This table contains 15 crystals of space group P3m1 together with their density of states near the Fermi level, density, formation energy and volume per atom. None of the values were taken from elsewhere, since I calculated all of them with LDA in VASP.

| crystal | DOS within 0.2 eV of the Fermi level (states/eV per atom) | density (g/cm³) | formation energy (eV/atom) | volume per atom (Å³) |
|---|---|---|---|---|
| TiNbVN3 | 0.5 | 6.996 | -1.667 | 9.25 |
| Nb3VCN3 | 0.4 | 7.764 | -1.140 | 10.26 |
| VMoC | 0.5 | 7.817 | -0.362 | 11.25 |
| ZrTaCN | 0.7 | 10.724 | -0.939 | 11.54 |
| TaWN2 | 0.7 | 13.487 | -0.704 | 12.09 |
| NiIrRu2 | 1.0 | 14.780 | 0.026 | 12.73 |
| CoNiRuSi6 | 0.3 | 5.412 | -0.483 | 13.20 |
| TaNbWP3 | 0.4 | 10.227 | -0.889 | 14.90 |
| PdIrRuSi6 | 0.4 | 6.935 | -0.418 | 15.12 |
| InNiAg | 0.5 | 10.283 | -0.028 | 15.15 |
| Ga3AsPN | 0.1 | 5.222 | -0.238 | 17.44 |
| CuSbS2 | 0.6 | 4.985 | -0.134 | 20.77 |
| NbWTe2Se2 | 0.6 | 8.544 | -0.477 | 22.35 |
| GaBSb2 | 0.1 | 6.014 | 0.308 | 22.37 |
| MnSiSb2 | 0.6 | 5.350 | 0.487 | 25.34 |

- Of all the crystals in the table, MnSiSb2 has the largest volume per atom (25.34 Å³) and TiNbVN3 the smallest (9.25 Å³).
- When I compared the formation energy with the volume per atom, a higher formation energy was most of the time linked to a larger volume per atom.
- For NiIrRu2 and NbWTe2Se2, the relation is reversed. The formation energy of NiIrRu2 is higher (0.026 eV/atom against -0.477 eV/atom), but its volume per atom is smaller (12.73 Å³ against 22.35 Å³).
- I found that CoNiRuSi6 and NbWTe2Se2 are very close in formation energy, with -0.483 eV/atom and -0.477 eV/atom, while the volume per atom is 13.20 Å³ for the first and 22.35 Å³ for the second.

Calculations of this kind say nothing about whether all of these crystals can be made, and a few of them have only been described on paper.